# Computed band gaps for a set of crystals that contain phosphorus

For 11 crystals that contain phosphorus, the band gaps were computed with vdW-DF-cx using SIESTA 5.4.2, and the results are collected in the following table. The geometries were taken from an earlier relaxation with PBEsol. No calculation is involved in the mean atomic mass, which is determined by the formula.

| crystal | mean atomic mass (u) | band gap (eV) |
|---|---|---|
| Mg2Be4P3N (Cm) | 19.2 | 0.6 |
| CrPO5 (P4/n) | 23.3 | 1.1 |
| Al4GaP7N12 (P3m1) | 23.4 | 0.0 |
| GaAlP2 (I-42d) | 39.7 | 1.5 |
| WPO5 (P4/nmm) | 42.1 | 0.0 |
| Al2GaInP4 (Cm) | 45.3 | 1.4 |
| Ga3AsPN (Cm) | 54.8 | 0.0 |
| Ga2AsP (R3m) | 61.3 | 1.1 |
| GaInP2 (P3m1) | 61.6 | 0.7 |
| AlIn4As3P2 (I-4m2) | 77.3 | 0.5 |
| Ga4InSb4P (R3m) | 91.2 | 0.0 |

A comparison of CrPO5 and Al4GaP7N12 shows that a similar mean atomic mass (23.3 u, 23.4 u) does not imply a similar band gap (1.1 eV, 0.0 eV). No tendency linking the mean atomic mass to the band gap could be identified from these data. Separating the 3 crystals that contain nitrogen from the others gives mean band gaps of 0.2 eV and 0.8 eV, respectively. Some of these crystals exist only on paper, and calculations of this kind do not indicate whether the others can be made.